Calculated values of change in volume per atom and distance to the site's neighbours are given below for 15 point defects in crystals that contain sulfur. All calculations were performed with PET-OMat-S+D3(BJ) in UPET.

```
crystal     crystal structure                                                                defect  change in volume (%)  mean distance to neighbours (Å)
Ga2In2SeS3               P3m1  Hg-doped, +1.5% biaxial strain in the (0001) plane, cell of 32 atoms                -0.588                            2.691
BaS                    I4/mmm                       12.5% Sb, +1% biaxial strain in the (001) plane                 1.821                            3.328
In2SeS                  P-6m2                                            Cl-doped, cell of 32 atoms                 0.018                            2.711
Ga4SeS3                  P3m1                                            As-doped, cell of 32 atoms                 0.703                            2.410
Cd3HgSeS3                P3m1                                                              8.33% In                 0.380                            2.585
GaIn3Se2S2                R3m                                            Bi-doped, cell of 32 atoms                 1.630                            2.904
ZrHf2Se3S3               P3m1                                            Cl-doped, cell of 36 atoms                -0.199                            2.662
Zr2SeS3                  P3m1                                                              8.33% As                -0.303                            2.671
Mo2SeS3                  P3m1                                            Bi-doped, cell of 24 atoms                 1.756                            2.872
Ga4Te3S                  P3m1                                                              8.33% As                -1.966                            2.444
ZrHf4S10                 C2/m                                                                10% As                 0.124                            2.735
WMoS4                   P-6m2                                            In-doped, cell of 24 atoms                 2.926                            2.548
WMoSeS3                  P3m1                                                              16.7% Bi                 4.913                            2.969
Sn5Se6S4                P-3m1                                                               8.33% P                -1.985                            2.624
GaInS2                  P-3m1                                                                25% As                 2.594                            2.414
```

No clear relation between the distance to the site's neighbours and the change in volume per atom is seen in this table.